For 7 crystals that contain titanium, the table gives volume per atom, density of states near the Fermi level and density. The values come from HSEsol calculations run in the unnamed code. The mean atomic mass follows directly from each formula and is not a result of the calculations.

| crystal | volume per atom (Å³) | DOS within 0.2 eV of the Fermi level (states/eV per atom) | mean atomic mass (u) | density (g/cm³) |
|---|---|---|---|---|
| TiNb2MoN4 (P3m1) | 10.0 | 0.29 | 48.2 | 8.0 |
| TiTa2NbN4 (Pmm2) | 10.2 | 0.36 | 69.8 | 11.3 |
| Ti6Si2Ge (P-62m) | 15.3 | 0.42 | 46.2 | 5.0 |
| TiMoN (Imma) | 11.5 | 0.44 | 52.6 | 7.6 |
| Ti4CN2 (I-4m2) | 10.6 | 0.50 | 33.1 | 5.2 |
| Ti3Ir (Pm-3n) | 15.1 | 0.81 | 84.0 | 9.2 |
| Ti3Sn (Cu3Au type) | 17.3 | 0.82 | 65.6 | 6.3 |

On the whole, volume per atom follows density of states near the Fermi level: where the density of states near the Fermi level is higher, the volume per atom tends to be larger. Compare Ti4CN2 with Ti6Si2Ge. Ti4CN2 has the higher density of states near the Fermi level, 0.50 states/eV per atom against 0.42 states/eV per atom, and still its volume per atom of 10.6 Å³ is smaller than the 15.3 Å³ of Ti6Si2Ge.